## The density of states near the Fermi level, maximum atomic spin moment, maximum shift of a host atom and outward shift of the neighbours of platinum vacancies

The 8 platinum vacancies in the table below are compared by their density of states near the Fermi level, maximum atomic spin moment, maximum shift of a host atom and outward shift of the neighbours, which were computed with the unnamed plane-wave code at the PBEsol level.

\begin{tabular}{lrrrrrr}
\hline
crystal & crystal structure & defect & DOS within 0.4 eV of the Fermi level (states/eV per atom) & max. spin moment of an atom (μB) & max. shift of a host atom (Å) & mean outward shift of neighbours (Å) \\
\hline
Ti2VPt & Heusler & Pt vacancy, cell of 31 atoms & 1.03 & 1.52 & 0.1 & -0.15 \\
Fe2NiPt & Cmmm & Pt vacancy, cell of 31 atoms & 0.84 & 2.76 & 0.1 & -0.06 \\
Fe6CoPt & R-3m & Pt vacancy, cell of 31 atoms & 0.78 & 2.77 & 0.2 & -0.07 \\
FeNi2Pt & Cmmm & Pt vacancy, cell of 31 atoms & 1.03 & 2.97 & 0.1 & -0.06 \\
FeNi6Pt & Fm-3m & Pt vacancy, cell of 31 atoms & 1.17 & 2.97 & 0.1 & -0.06 \\
MnPt8 & I4/mmm & Pt vacancy (next to 1 Mn and 11 Pt), cell of 26 atoms & 1.17 & 3.63 & 0.1 & -0.05 \\
Sc2MnPt9 & P4/mmm & Pt vacancy (site 4 of 4), cell of 23 atoms & 0.68 & 3.82 & 0.1 & -0.03 \\
MnPt7 & Fm-3m & Pt vacancy (site 1 of 3), cell of 31 atoms & 1.07 & 3.88 & 0.1 & -0.06 \\
\hline
\end{tabular}

There is a tendency in the table for a larger outward shift of the neighbours to go together with a larger maximum atomic spin moment, even if not every crystal fits it. The Pt vacancy in MnPt8 does not follow this trend, however: its outward shift of the neighbours is larger than that of the Pt vacancy in MnPt7 (-0.05 Å against -0.06 Å), yet its maximum atomic spin moment, 3.63 μB, is smaller than the 3.88 μB of the Pt vacancy in MnPt7. The 3 crystals that contain manganese have a mean maximum atomic spin moment of 3.78 μB, compared with 2.60 μB for the rest.